The following table covers 6 crystals that contain boron. The mean nearest-neighbour distance and minimum direct gap given there were calculated in VASP 6.6.1 with PBEsol+D3(BJ).

| crystal | structure | mean nearest-neighbour distance (Å) | minimum direct gap (eV) |
|---|---|---|---|
| Al2BAs3 | P3m1 | 2.25 | 0.463 |
| AlBP2 | P-4m2 | 2.09 | 0.539 |
| GaBP2 | P-4m2 | 2.09 | 0.572 |
| BP | zinc blende | 1.94 | 3.407 |
| Al3B3SbP2N3 | P31m | 1.78 | 0.595 |
| BN | wurtzite | 1.55 | 8.254 |

- The mean nearest-neighbour distance is largest for Al2BAs3 and smallest for BN, at 2.25 Å and 1.55 Å.
- Crystals with a larger mean nearest-neighbour distance tend, on the whole, to have a smaller minimum direct gap.
- An exception can be seen in BP, whose mean nearest-neighbour distance (1.94 Å) is larger than that of Al3B3SbP2N3 (1.78 Å), while its minimum direct gap (3.407 eV) is larger than that of Al3B3SbP2N3 (0.595 eV).